Calculated density and volume per atom for crystals of three elements

The table below lists the density and volume per atom of 10 crystals of three elements, all calculated with PET-MAD-S 1.6 in UPET.

```
crystal   structure  density (g/cm³)  volume per atom (Å³)
Si9GeC2        P3m1            2.830                 17.09
WTeS6        P4/mmm            3.582                 29.19
NaCuSe       P4/nmm            4.928                 18.59
AlWS4          C2/m            4.975                 18.86
Zn3TeSe2       P3m1            5.407                 24.66
Cu4I3Cl          Cm            5.512                 25.24
TiPb3F10       Pmmm            7.564                 13.48
CuAgSn         R-3m            8.342                 19.25
AuHg2Bi       F-43m           13.985                 23.96
TlAuPd2       Pm-3m           14.522                 17.56
```

A first guess might be that volume per atom and density go together, but in this table they show no clear relation. A useful relation: density = 1.6605 × (mean atomic mass in u) / (volume per atom in Å³), with the density in g/cm³. The largest volume per atom belongs to WTeS6, at 29.19 Å³. At the other end sits TiPb3F10, whose volume per atom of 13.48 Å³ is the smallest in the table.